**Values of c-axis product of resistivity and mean free path and mean nearest-neighbour distance for crystals of three elements**

Calculations with r2SCAN, performed in the unnamed plane-wave code, provide the c-axis product of resistivity and mean free path and mean nearest-neighbour distance of the 11 crystals of three elements shown below.

| crystal | structure | c-axis product of resistivity and mean free path (×10⁻¹⁶ Ω m²) | mean nearest-neighbour distance (Å) |
|---|---|---|---|
| WMoSi | R3m | 5.617 | 2.674 |
| AlGaAu | R-3m | 10.087 | 2.605 |
| Al4CuPt | I422 | 10.359 | 2.561 |
| InCuSn2 | P-6m2 | 10.781 | 2.881 |
| LaRuSi | P4/nmm | 12.509 | 2.648 |
| NbSiC2 | P-4m2 | 12.897 | 1.967 |
| Hf2CO | R3m | 19.091 | 2.098 |
| PtTeSe | P3m1 | 34.687 | 2.608 |
| HfMoC | P3m1 | 38.722 | 2.184 |
| LaGaRu | P4/nmm | 41.396 | 2.704 |
| LuAuSn | P6_3mc | 162.007 | 2.832 |

Among these crystals, LuAuSn shows the largest c-axis product of resistivity and mean free path (162.007 ×10⁻¹⁶ Ω m²), while WMoSi shows the smallest (5.617 ×10⁻¹⁶ Ω m²). The c-axis product of resistivity and mean free path and the mean nearest-neighbour distance of these crystals show no evident connection.